# Calculated net spin moment per atom and density of states near the Fermi level for crystals of space group P-6m2

Below are 6 crystals of space group P-6m2 with their net spin moment per atom and density of states near the Fermi level. All values were calculated in Quantum ESPRESSO at the RPBE level. These calculations use geometries relaxed earlier with PBE.

```json
[
  {"crystal": "Co2NiRu", "net moment per atom (μB)": 0.94, "DOS within 0.2 eV of the Fermi level (states/eV per atom)": 1.4},
  {"crystal": "AlCo2Ni", "net moment per atom (μB)": 0.88, "DOS within 0.2 eV of the Fermi level (states/eV per atom)": 1.1},
  {"crystal": "Co2NiPd", "net moment per atom (μB)": 1.17, "DOS within 0.2 eV of the Fermi level (states/eV per atom)": 1.1},
  {"crystal": "CoBC", "net moment per atom (μB)": 0.56, "DOS within 0.2 eV of the Fermi level (states/eV per atom)": 1.0},
  {"crystal": "Co6WMo", "net moment per atom (μB)": 0.20, "DOS within 0.2 eV of the Fermi level (states/eV per atom)": 0.8},
  {"crystal": "RuBC", "net moment per atom (μB)": 0.33, "DOS within 0.2 eV of the Fermi level (states/eV per atom)": 0.7}
]
```

Most crystals with a larger net spin moment per atom have a higher density of states near the Fermi level too, but the trend is not strict. Against the trend, Co2NiPd has a density of states near the Fermi level of 1.1 states/eV per atom, lower than the 1.4 states/eV per atom of Co2NiRu, even though its net spin moment per atom of 1.17 μB is larger than the 0.94 μB of Co2NiRu.